Crystals of three elements: computed volume per atom, formation energy and density

The table lists volume per atom, formation energy and density for 10 crystals of three elements, calculated at the PBE level with GPAW 26.7.0. The mean atomic mass is not a calculated result but follows from the formula.

```
crystal           mean atomic mass (u)  volume per atom (Å³)  formation energy (eV/atom)  density (g/cm³)
GaIn3Sb4 (P-43m)                112.65                  34.5                      −0.134            5.421
PdRuSi2 (P2_1/m)                 65.91                  14.3                      −0.583            7.641
TaVN2 (Pmm2)                     64.98                   9.9                      −1.080           10.902
ScTaO4 (Cmmm)                    48.32                  12.2                      −3.134            6.601
HfTiN2 (P4/mmm)                  63.59                  10.8                      −1.657            9.735
Ag3BrCl2 (P-6m2)                 79.07                  23.3                      −0.399            5.629
AlPO4 (P3_121)                   20.33                  13.8                      −2.559            2.445
Ti2RuMo (P2/m)                   73.19                  15.3                      −0.250            7.933
InCoCu2 (P4/mmm)                 75.21                  13.7                       0.107            9.109
Si5Ge8Sn3 (Pmm2)                 67.35                  24.8                       0.072            4.515
```

Crystals with a higher density mostly have a smaller volume per atom, though not without exception. Ag3BrCl2 and AlPO4 go against this tendency: Ag3BrCl2 has the higher density (5.629 g/cm³ against 2.445 g/cm³), yet its volume per atom is larger (23.3 Å³ against 13.8 Å³). Density equals mean atomic mass over volume per atom. For Ag3BrCl2 the atoms take more room than in AlPO4, but they are heavier on average (79.07 u against 20.33 u), so Ag3BrCl2 is the denser crystal.